The maximum atomic spin moment and maximum gap near the Fermi level of 14 point defects in crystals that contain oxygen appear in the table that follows. They come from calculations with r2SCAN, carried out in VASP 6.6.1.

```
crystal     crystal structure                                              defect  max. spin moment of an atom (μB)  max. gap near the Fermi level (eV)
ZnO                    P6_3mc                                            6.25% Cu                              0.61                                0.32
Cd2GeSn2O8               C2/m                          Cr-doped, cell of 26 atoms                              2.10                                0.56
VSeO4                  P2_1/c  O vacancy (next to 1 Se and 2 V), cell of 47 atoms                              1.05                                0.87
Ta2O5                    C2/c                                                5% N                              0.54                                1.82
TiNiO3                    R-3                          Al-doped, cell of 40 atoms                              1.60                                2.02
Li3PO4                 Pmn2_1                           F-doped, cell of 32 atoms                              0.29                                2.30
NaIO2F2                  Cmcm                          Cd-doped, cell of 24 atoms                              0.24                                2.77
KLaO2                    R-3m                          Cr-doped, cell of 28 atoms                              2.90                                2.82
HfSi2SnO8               I-4m2                                              25% In                              0.11                                3.09
Hf3SnO8                  Immm                          Al-doped, cell of 24 atoms                              0.17                                3.25
Sr4SnO6                  R-3c          Sr vacancy (6-fold site), cell of 43 atoms                              0.12                                3.64
K3TaO8                  I-42m                          Hf-doped, cell of 48 atoms                              0.11                                3.68
ZrHfO4                     Pc                          La-doped, cell of 24 atoms                              0.52                                3.82
BaSi6N8O                 Imm2                          Ga-doped, cell of 32 atoms                              0.17                                4.43
```

The maximum gap near the Fermi level and the maximum atomic spin moment broadly move in opposite directions: the crystals with a larger maximum gap near the Fermi level are, for the most part, those with a smaller maximum atomic spin moment. Compare Cr-doped KLaO2 with ZnO with 6.25% Cu: Cr-doped KLaO2 has the larger maximum gap near the Fermi level, 2.82 eV as against 0.32 eV, and yet its maximum atomic spin moment (2.90 μB) is larger than that of ZnO with 6.25% Cu (0.61 μB). Cd-doped NaIO2F2 and Cr-doped KLaO2 have almost the same maximum gap near the Fermi level, 2.77 eV and 2.82 eV, but clearly different maximum atomic spin moments: 0.24 μB and 2.90 μB.